Table of ionisation energy, minimum direct gap and electron affinity, films that contain indium

The table lists the ionisation energy, minimum direct gap and electron affinity of 8 films that contain indium, calculated with rev-vdW-DF2 in CP2K 2026.2. Structures: relaxed with r2SCAN before these calculations.

| crystal | crystal structure | film | ionisation energy (eV) | minimum direct gap (eV) | electron affinity (eV) |
|---|---|---|---|---|---|
| GaIn2AsP2(010) | Imm2 | 18.4 Å | 5.1 | 0.6 | 4.4 |
| AlInO3(10-10) | P6_3/mmc | 8.5 Å | 5.9 | 1.5 | 4.5 |
| AlInTl2Se4(100) | I-42m | 12.0 Å | 5.9 | 0.9 | 5.1 |
| In5As4P(11-20) | R3m | 8.6 Å | 5.1 | 0.9 | 4.2 |
| In3As2P(100) | I-4m2 | 8.5 Å | 5.0 | 0.9 | 4.1 |
| Ga2In2AsN3(11-20) | R3m | 3.5 Å | 5.6 | 1.6 | 4.0 |
| LiInSe2(010) | Pna2_1 | 12.6 Å | 6.2 | 1.8 | 4.4 |
| Sc3In2N5(010) | Immm | 4.5 Å | 4.2 | 1.4 | 2.8 |

- For AlInTl2Se4(100) the electron affinity is 5.1 eV, the largest electron affinity listed. For Sc3In2N5(010) it is 2.8 eV, the smallest electron affinity listed.
- A larger electron affinity mostly goes with a higher ionisation energy in this table.
- Compare GaIn2AsP2(010) and Ga2In2AsN3(11-20): electron affinity 4.4 eV against 4.0 eV, ionisation energy 5.1 eV against 5.6 eV. Despite the larger electron affinity, GaIn2AsP2(010) has the lower ionisation energy.